# How crystals of space group Cmc2_1 compare in formation energy and maximum zone-centre phonon frequency without LO shift

What follows are the calculated formation energy and maximum zone-centre phonon frequency without LO shift of 7 crystals of space group Cmc2_1. The method was PBE, and the program was Quantum ESPRESSO.

| crystal | formation energy (eV/atom) | max. phonon at Γ, no LO shift (cm⁻¹) |
|---|---|---|
| K2S3 | -0.807 | 451.83 |
| CdPb2As2 | -0.035 | 161.52 |
| Ti2N2O | -1.850 | 847.69 |
| Cs2S3 | -0.843 | 456.61 |
| Si2As2O | -0.677 | 829.29 |
| Rb2S3 | -0.807 | 454.27 |
| Si2N2O | -1.635 | 1037.24 |

Look down the table, and a pattern appears. A higher maximum zone-centre phonon frequency without LO shift generally goes with a lower formation energy. Compare Si2As2O with K2S3. The maximum zone-centre phonon frequency without LO shift is 829.29 cm⁻¹ for Si2As2O and 451.83 cm⁻¹ for K2S3. The formation energy is -0.677 eV/atom for Si2As2O and -0.807 eV/atom for K2S3. So Si2As2O has the higher maximum zone-centre phonon frequency without LO shift but the higher formation energy. The 3 crystals that contain oxygen have a mean maximum zone-centre phonon frequency without LO shift of 904.74 cm⁻¹. The others average 381.06 cm⁻¹. At the top of the maximum zone-centre phonon frequency without LO shift scale sits Si2N2O, with 1037.24 cm⁻¹. At the bottom sits CdPb2As2, with 161.52 cm⁻¹. In K2S3 451.83 cm⁻¹, Rb2S3 454.27 cm⁻¹, Cs2S3 456.61 cm⁻¹, a single element moves down its group. The maximum zone-centre phonon frequency without LO shift climbs steadily along the way.